Table of substitution energy and change in volume per atom for point defects in crystals that contain silicon

The table lists the substitution energy and change in volume per atom of 17 point defects in crystals that contain silicon. I calculated all values with SevenNet-l3i5 in SevenNet.

```
crystal    crystal structure                                                                defect  substitution energy (eV)  change in volume (%)
MoSi2                 I4/mmm                                            Al-doped, cell of 27 atoms                    -0.037                 0.534
ThOs2Si2              I4/mmm                                            Au-doped, cell of 25 atoms                     0.923                 0.942
SiO2                      P1                                             N-doped, cell of 24 atoms                     5.371                 0.705
SiGeSn2O8               Cmmm                                            Sb-doped, cell of 24 atoms                     1.421                 1.522
SiGe3                    R3m                                            Sb-doped, cell of 28 atoms                     0.519                 1.586
ZrHfSi2                 Amm2                                            Ga-doped, cell of 24 atoms                     0.376                 0.813
CePd2Si2              I4/mmm   Al-doped, −1.6% biaxial strain in the (001) plane, cell of 25 atoms                     0.374                 0.635
Si2Ge3Sn                P3m1                                            Bi-doped, cell of 24 atoms                     1.078                 3.261
CoSi                   P2_13                                             W-doped, cell of 32 atoms                     1.688                 2.747
Si5Ge2                   R3m                                            As-doped, cell of 42 atoms                     0.398                 0.357
CoNiSi4                 R-3m                                            Al-doped, cell of 24 atoms                    -0.233                 0.805
ZrSiC2                   R3m   N-doped, +3.6% biaxial strain in the (0001) plane, cell of 28 atoms                    -3.359                -0.875
Nb3Si                  Pm-3n                                            As-doped, cell of 32 atoms                    -0.013                 0.297
SnGeSiC                 P3m1                                            Sb-doped, cell of 36 atoms                     0.510                 0.370
Ta2Si           antifluorite                                             B-doped, cell of 24 atoms                    -0.212                -1.852
ZrSiS                   Cmme   Se-doped, +1.6% biaxial strain in the (110) plane, cell of 24 atoms                     0.472                 0.591
TiSiC2                  P3m1  As-doped, −1.5% biaxial strain in the (0001) plane, cell of 32 atoms                     1.438                 2.731
```

Crystals with a larger change in volume per atom mostly have a higher substitution energy as well. An exception to this is Al-doped CoNiSi4. Its change in volume per atom (0.805 %) is larger than that of As-doped Si5Ge2 (0.357 %), yet its substitution energy (-0.233 eV) is lower than the 0.398 eV of As-doped Si5Ge2. At the top of the change in volume per atom range is Bi-doped Si2Ge3Sn with 3.261 %, and at the bottom is B-doped Ta2Si with -1.852 %. Defect energies are for atoms exchanged with the pure elements, and the defects are neutral.